Density of states near the Fermi level and defect formation energy of point defects in crystals that contain vanadium

Here we compare 13 point defects in crystals that contain vanadium by their density of states near the Fermi level and defect formation energy. All values come from calculations with PBEsol in VASP.

| crystal | crystal structure | defect | DOS within 0.4 eV of the Fermi level (states/eV per atom) | defect formation energy (eV) |
|---|---|---|---|---|
| NbVN2 | P-6 | Nb vacancy (site 1 of 3), cell of 35 atoms | 0.238 | 2.90 |
| TaNbVN3 | P3m1 | N vacancy (next to 3 Nb and 3 Ta), cell of 23 atoms | 0.279 | 4.75 |
| Ti3VO8 | Cmmm | H interstitial, cell of 25 atoms | 0.312 | -0.28 |
| Hf2NbVO8 | Cmm2 | O vacancy (site 4 of 4), cell of 23 atoms | 0.361 | 5.94 |
| VMnO4 | Cmmm | Mn-on-V antisite, cell of 24 atoms | 0.415 | 2.36 |
| TaNb3V2C6 | C2/m | V-on-Nb antisite (site 1 of 2), cell of 36 atoms | 0.435 | 0.41 |
| ZrVN2 | P-3m1 | C interstitial, −4.5% biaxial strain in the (0001) plane, cell of 37 atoms | 0.485 | 4.36 |
| TaVC2 | P4/mmm | C vacancy (next to 4 Ta and 2 V), cell of 31 atoms | 0.529 | 0.51 |
| VTlAgF6 | F-43m | V vacancy, cell of 35 atoms | 0.551 | 7.22 |
| V2AlC | P6_3/mmc | V-on-Al antisite, cell of 32 atoms | 0.586 | 1.14 |
| TaV4Mo | F-43m | V-on-Ta antisite, cell of 24 atoms | 0.718 | 0.73 |
| VAlFe2 | Heusler | V-on-Al antisite, cell of 32 atoms | 0.868 | 1.12 |
| V6GaGe | Pm-3 | Ge vacancy, cell of 31 atoms | 1.409 | 4.70 |

Knowing the defect formation energy of a crystal in this table tells us little about its density of states near the Fermi level. With 4.75 eV and 4.70 eV, the N vacancy in TaNbVN3 and the Ge vacancy in V6GaGe almost match in defect formation energy, yet they reach a density of states near the Fermi level of 0.279 states/eV per atom and 1.409 states/eV per atom. Of all entries, the V vacancy in VTlAgF6 has the highest defect formation energy, at 7.22 eV, and the H interstitial in Ti3VO8 the lowest defect formation energy, at -0.28 eV. The 3 crystals that contain carbon have a mean defect formation energy of 0.69 eV, the others a mean of 3.38 eV.

The defects are neutral, and their energies refer to atoms exchanged with the pure elements.